I used GPAW with PBE0@PBE to calculate the ionisation energy, minimum direct gap and electron affinity of 12 films with (001) faces. The table collects the results. For the structures I relied on a prior relaxation with PBEsol.

\begin{tabular}{lrrrrr}
\hline
crystal & crystal structure & film & ionisation energy (eV) & minimum direct gap (eV) & electron affinity (eV) \\
\hline
SnO2(001) & rutile & 6.4 Å & 8.74 & 3.216 & 5.52 \\
NbNO(001) & P2\_1/c & 5.1 Å & 7.91 & 3.761 & 4.15 \\
ZnO(001) & rock salt & 10.7 Å & 6.91 & 4.494 & 3.63 \\
BiS2(001) & C2/m & 4.4 Å & 6.37 & 3.061 & 3.43 \\
WPbO4(001) & I4\_1/a & 14.9 Å & 8.23 & 5.195 & 3.17 \\
BaSeS3(001) & P2\_1/m & 6.8 Å & 5.96 & 2.989 & 2.99 \\
LiAlO2(001) & P4\_12\_12 & 7.8 Å & 8.02 & 6.221 & 1.80 \\
NaPF6(001) & Fm-3m & 7.8 Å & 11.82 & 10.313 & 1.51 \\
AlN(001) & rock salt & 4.0 Å & 6.16 & 4.878 & 1.33 \\
KCl(001) & rock salt & 6.2 Å & 7.67 & 6.950 & 0.72 \\
RbCl(001) & rock salt & 16.3 Å & 7.46 & 6.828 & 0.64 \\
Li2CO3(001) & C2/c & 8.4 Å & 7.93 & 7.602 & 0.44 \\
\hline
\end{tabular}

Where the electron affinity is larger, the minimum direct gap tends to be smaller. I note NbNO(001) and BaSeS3(001) as one departure from the rule. The electron affinity of NbNO(001) (4.15 eV) is larger than that of BaSeS3(001) (2.99 eV), and still its minimum direct gap, 3.761 eV, is larger than 2.989 eV. The same break occurs between NaPF6(001) and RbCl(001), too. In my data NaPF6(001) has an electron affinity of 1.51 eV and RbCl(001) one of 0.64 eV, so the electron affinity of NaPF6(001) is larger. Even so, the minimum direct gap of NaPF6(001) comes out at 10.313 eV, which is larger than the 6.828 eV of RbCl(001).